This table lists the band gap and mean nearest-neighbour distance of 11 crystals that contain zinc. All values were calculated with LDA in CP2K.

| crystal | structure | band gap (eV) | mean nearest-neighbour distance (Å) |
|---|---|---|---|
| Zn3CdTe4 | P-43m | 1.1 | 2.639 |
| ZnGeS2 | R-3m | 0.0 | 2.543 |
| ZnSe | P6_422 | 0.6 | 2.457 |
| ZnCd5SeS5 | P2 | 0.9 | 2.437 |
| ZnCd5S6 | P31m | 1.0 | 2.423 |
| ZnSe | P6_3mc | 1.2 | 2.419 |
| ZnCdSn4O10 | Amm2 | 0.8 | 2.008 |
| La2ZnNiO6 | R-3 | 1.0 | 1.985 |
| CaZn2O3 | P3m1 | 1.2 | 1.980 |
| Zn2Al2GaInO8 | C2/m | 2.6 | 1.938 |
| ZnCO3 | R-3c | 3.7 | 1.444 |

As a rule, the mean nearest-neighbour distance is smaller where the band gap is larger. This is a tendency, not a strict law. Compare Zn3CdTe4 with ZnCdSn4O10. Although Zn3CdTe4 has the larger band gap (1.1 eV, against 0.8 eV), its mean nearest-neighbour distance of 2.639 Å is larger than the 2.008 Å of ZnCdSn4O10. Likewise, the band gap of ZnSe (P6_3mc) (1.2 eV) is larger than the band gap of La2ZnNiO6 (1.0 eV), whereas the mean nearest-neighbour distance of ZnSe (P6_3mc) (2.419 Å) is larger than that of La2ZnNiO6 (1.985 Å). Zn3CdTe4 has the largest mean nearest-neighbour distance in the table, at 2.639 Å. The smallest mean nearest-neighbour distance belongs to ZnCO3, at 1.444 Å.